# Density, band gap and mean nearest-neighbour distance of crystals that contain oxygen

For 14 crystals that contain oxygen I calculated the density, band gap and mean nearest-neighbour distance with PBEsol, using the unnamed plane-wave code. The results are in the table. Unlike the other columns, the mean atomic mass came from the formula alone.

```
crystal              density (g/cm³)  band gap (eV)  mean nearest-neighbour distance (Å)  mean atomic mass (u)
MgPb3O4 (P4/mmm)                8.77          0.000                               2.2327                  88.7
Zn2CdTe2O (Cm)                  6.25          0.000                               2.2420                  85.7
Al2CO (R3m)                     2.99          0.000                               1.9149                  20.5
MgCd7O8 (P3m1)                  6.24          0.000                               2.1435                  58.7
La2MnNiO6 (R-3)                 7.19          0.470                               2.0102                  48.7
Ba8P4H2O (I4/mmm)               4.81          0.565                               2.7583                  82.7
Zr2N2O (I4/mmm)                 4.29          1.537                               2.0328                  45.3
Hf2GeSnO8 (Imm2)                8.01          1.966                               1.9749                  56.4
Ta3NbGa4O16 (I-42m)             6.65          2.121                               1.9647                  48.8
SnSiO4 (I4_1/amd)               5.47          2.268                               1.7111                  35.1
Zr4SiO10 (R-3m)                 5.97          2.480                               2.0694                  36.9
BiBrO (Pnma)                    7.87          2.642                               2.4699                 101.6
YTaO4 (P2/c)                    7.64          4.030                               1.9740                  55.6
CsPH2O4 (P2_1)                  3.28          5.284                               1.4612                  28.7
```

The mean nearest-neighbour distance ranged from 1.4612 Å for CsPH2O4 up to 2.7583 Å for Ba8P4H2O. Crystals with a higher mean atomic mass mostly had a larger mean nearest-neighbour distance as well. YTaO4 and Zr4SiO10 did not fit this. The mean atomic mass of YTaO4 was higher (55.6 u against 36.9 u), but its mean nearest-neighbour distance was smaller, 1.9740 Å against 2.0694 Å.